## Table of electron affinity and band gap for films with (11-20) faces

We calculate the electron affinity and band gap of 11 films with (11-20) faces with PBE, using GPAW, and collect the results in the table below.

```
crystal            crystal structure             film  electron affinity (eV)  band gap (eV)
Al2TeC(11-20)                    R3m            5.5 Å                     4.2            0.2
BaCd2BiSb(11-20)                P3m1            7.4 Å                     3.4            0.3
Al2GaSb2As(11-20)               P3m1            8.6 Å                     4.0            0.8
SrMg2Bi2(11-20)                P-3m1            4.8 Å                     3.1            1.3
Zn2Hg2SeS3(11-20)               P3m1            6.1 Å                     4.3            1.6
Cd2AsBr(11-20)                  P3m1            4.5 Å                     3.7            1.8
AlAs(11-20)                 wurtzite            4.0 Å                     3.7            2.0
SiGeSn2(11-20)                  P3m1  4.3 Å, H-capped                     3.1            2.2
MgCd2Te3(11-20)                 P3m1            4.7 Å                     3.4            2.2
Cs2IF(11-20)                    R-3m            9.6 Å                     1.7            3.4
KCaCO3F(11-20)                 P-6m2           12.9 Å                     1.8            3.9
```

In most cases, a larger electron affinity goes together with a smaller band gap. Compare Zn2Hg2SeS3(11-20) with BaCd2BiSb(11-20): Zn2Hg2SeS3(11-20) has the larger electron affinity, 4.3 eV against 3.4 eV, while its band gap of 1.6 eV is larger than the 0.3 eV of BaCd2BiSb(11-20). Averaging the electron affinity gives 4.0 eV over the 3 crystals that contain aluminium and 3.1 eV over the others.